### Net spin moment per atom and work function results for single layers

For 12 single layers, the net spin moment per atom and work function were calculated at the LDA level in GPAW. The results are tabulated below. The geometries used were taken from prior relaxations with PBE.

```
crystal    net moment per atom (μB)  work function (eV)
V2WS6                           0.0                6.15
ZrTiVS6                         0.1                6.08
HfVS4                           0.2                6.04
Hf2VSe2S4                       0.1                5.94
Zr2VSe2S4                       0.1                5.94
HfVSe2S2                        0.2                5.78
ZrHfVSe6                        0.1                5.76
HfVSe3S                         0.2                5.65
ZrHfMoSe6                       0.2                5.54
VTeSe                           0.3                5.48
MnSe                            0.6                4.64
CoSe                            0.2                4.43
```

As a rule, where the work function was larger, the net spin moment per atom was smaller. The trend did not hold for HfVS4 compared with ZrHfVSe6. Although HfVS4 had the larger work function (6.04 eV versus 5.76 eV), its net spin moment per atom (0.2 μB) was larger than that of ZrHfVSe6 (0.1 μB). The tendency likewise did not hold for VTeSe and CoSe. The work function of VTeSe was larger at 5.48 eV, compared with 4.43 eV for CoSe, while its net spin moment per atom was larger, at 0.3 μB compared with 0.2 μB.